# Data brief on crystals that contain copper: density and mean nearest-neighbour distance

For 10 crystals that contain copper, I give the density and mean nearest-neighbour distance below. These are calculated values, obtained with MACE-MPA-0 as implemented in MACE. I took the mean atomic mass from the formula, not from the calculations.

| crystal | density (g/cm³) | mean nearest-neighbour distance (Å) | mean atomic mass (u) |
|---|---|---|---|
| In3Cu (P4/mmm) | 7.5 | 2.95 | 102.0 |
| SrCu2Sb2 (P4/nmm) | 6.6 | 2.79 | 91.6 |
| Sr2CuSbO6 (Fm-3m) | 5.9 | 2.17 | 45.7 |
| YFeNi3Cu (P-6m2) | 7.5 | 2.51 | 64.1 |
| MnCu5 (P2/m) | 8.3 | 2.57 | 62.1 |
| CuSiH2O4 (Pm) | 4.1 | 1.37 | 19.7 |
| MnCu6O8 (R-3m) | 6.2 | 1.96 | 37.6 |
| CoCu2SnSe4 (Fmm2) | 5.6 | 2.42 | 77.6 |
| Cu3AsSe2S2 (Cmm2) | 5.0 | 2.32 | 61.0 |
| YNi4Cu (Cmmm) | 7.7 | 2.50 | 64.5 |

Where the density is higher, the mean nearest-neighbour distance is usually larger too. Compare YNi4Cu with SrCu2Sb2: YNi4Cu has the higher density (7.7 g/cm³ versus 6.6 g/cm³), but a mean nearest-neighbour distance (2.50 Å) that is smaller than that of SrCu2Sb2 (2.79 Å).

I find another exception in MnCu5 and In3Cu: MnCu5 has the higher density of the two (8.3 g/cm³ versus 7.5 g/cm³) and still shows a smaller mean nearest-neighbour distance (2.57 Å versus 2.95 Å). Of all entries, MnCu5 shows the highest density, 8.3 g/cm³. At the other end is CuSiH2O4, with 4.1 g/cm³. Averaged over the 3 crystals that contain oxygen, the density is 5.4 g/cm³, against 6.9 g/cm³ for the rest.